The table lists the volume per atom and density of states near the Fermi level of 20 crystals that contain carbon, all calculated with PBE in CP2K 2026.2. It is usual for PBE to give slightly larger volumes than measurement, and correspondingly slightly lower densities.

```
crystal            volume per atom (Å³)  DOS within 0.2 eV of the Fermi level (states/eV per atom)
Ti4C3 (R3m)                      11.664                                                       0.41
Si6GeC (Pm)                      17.919                                                       0.07
NbSiCN (P4/mmm)                  10.650                                                       0.49
Nb2InC (P6_3/mmc)                15.987                                                       0.46
ZrSi3Ge2C2 (Amm2)                16.859                                                       0.25
Si3C (P-3m1)                     14.835                                                       0.17
Zr4CN3 (Pm-3m)                   12.323                                                       0.30
Zr2HfCN2 (P3m1)                  12.360                                                       0.29
NbSi3Ge3C (R3m)                  18.780                                                       0.49
ZrHfSiC (P4/mmm)                 16.172                                                       0.19
TiTaCN (R3m)                     10.419                                                       0.34
LuNiC2 (Amm2)                    11.641                                                       0.28
Li3NiC4 (Immm)                   10.278                                                       0.13
Hf5As4C (R-3m)                   18.302                                                       0.38
Ti3NbC4 (R-3m)                   10.429                                                       0.25
CdNi3C (Pm-3m)                   11.552                                                       0.85
Hf5CN4 (C2/m)                    11.702                                                       0.26
HfTiPC (P4/mmm)                  14.387                                                       0.38
MgGaHC (P4/mmm)                  10.985                                                       0.12
TiTa2NbC4 (Cmmm)                 10.944                                                       0.33
```

Of the crystals in the table, CdNi3C has the highest density of states near the Fermi level, at 0.85 states/eV per atom, and Si6GeC the lowest, at 0.07 states/eV per atom. The density of states near the Fermi level and the volume per atom show no evident connection here.